# Calculated ionisation energy, band gap, electron affinity and surface energy of films with (100) faces that contain oxygen

For 17 films with (100) faces that contain oxygen, the ionisation energy, band gap, electron affinity and surface energy were calculated with PBEsol using VASP 6.6.1, and the results are given below.

\begin{tabular}{lrrrrrr}
\hline
crystal & crystal structure & film & ionisation energy (eV) & band gap (eV) & electron affinity (eV) & surface energy (J/m²) \\
\hline
MgCu2O3(100) & Pmmn & 8.0 Å & 4.56 & 0.18 & 4.38 & 0.9 \\
Ca2PtO4(100) & Pbam & 8.6 Å & 4.14 & 0.34 & 3.80 & 1.9 \\
PbO2(100) & rutile & 10.0 Å & 7.71 & 0.45 & 7.26 & 0.8 \\
TiWO5(100) & Pmn2\_1 & 9.4 Å & 6.52 & 0.97 & 5.55 & 0.8 \\
RbO(100) & Immm & 10.4 Å & 2.03 & 1.00 & 1.03 & 0.4 \\
SnO2(100) & rutile & 7.1 Å & 8.00 & 1.61 & 6.39 & 1.3 \\
TiSnO4(100) & Pmn2\_1 & 6.2 Å & 6.79 & 1.67 & 5.12 & 1.4 \\
GaInO3(100) & C2/m & 19.1 Å & 6.69 & 1.73 & 4.96 & 0.5 \\
ZrTiO4(100) & C2/m & 5.1 Å & 5.95 & 2.32 & 3.64 & 1.2 \\
NbAlO4(100) & P2\_1 & 9.7 Å & 7.52 & 2.52 & 5.00 & 1.3 \\
SnSiO4(100) & I-4 & 10.5 Å & 8.00 & 2.55 & 5.45 & 0.6 \\
CdSO4(100) & Pmn2\_1 & 9.8 Å & 7.67 & 2.92 & 4.75 & 0.4 \\
AlGaO3(100) & C2/m & 5.8 Å & 6.86 & 3.10 & 3.76 & 0.7 \\
K2HBrO(100) & P2\_1/m & 19.0 Å & 4.47 & 3.40 & 1.08 & 0.2 \\
ZrO2(100) & P4\_2/nmc & 7.2 Å & 5.88 & 3.41 & 2.47 & 1.1 \\
TiGeO4(100) & Imm2 & 7.4 Å & 7.96 & 3.67 & 4.29 & 0.5 \\
SiO2(100) & I4\_1/amd & 5.3 Å & 6.84 & 3.95 & 2.89 & 1.4 \\
\hline
\end{tabular}

Where the electron affinity is larger, the ionisation energy is usually higher too. TiWO5(100) has a larger electron affinity than TiGeO4(100) (5.55 eV against 4.29 eV), yet its ionisation energy is lower: 6.52 eV against 7.96 eV.